Bulk modulus and band gap of crystals of space group P-4m2

Listed are 7 crystals of space group P-4m2 with their bulk modulus and band gap, as calculated with PBE+D3 in SIESTA 5.4.2.

\begin{tabular}{lrr}
\hline
crystal & bulk modulus (GPa) & band gap (eV) \\
\hline
MgHgI4 & 14 & 1.959 \\
HgCdTe2 & 51 & 0.183 \\
Ga2SbAs & 54 & 0.000 \\
MgHgS2 & 60 & 1.346 \\
GaInP2 & 69 & 0.899 \\
CdHgS2 & 69 & 0.404 \\
Ga2AsP & 70 & 0.967 \\
\hline
\end{tabular}

The bulk modulus ranges from 14 GPa for MgHgI4 to 70 GPa for Ga2AsP. There is no evident relation between the band gap and the bulk modulus among the crystals listed.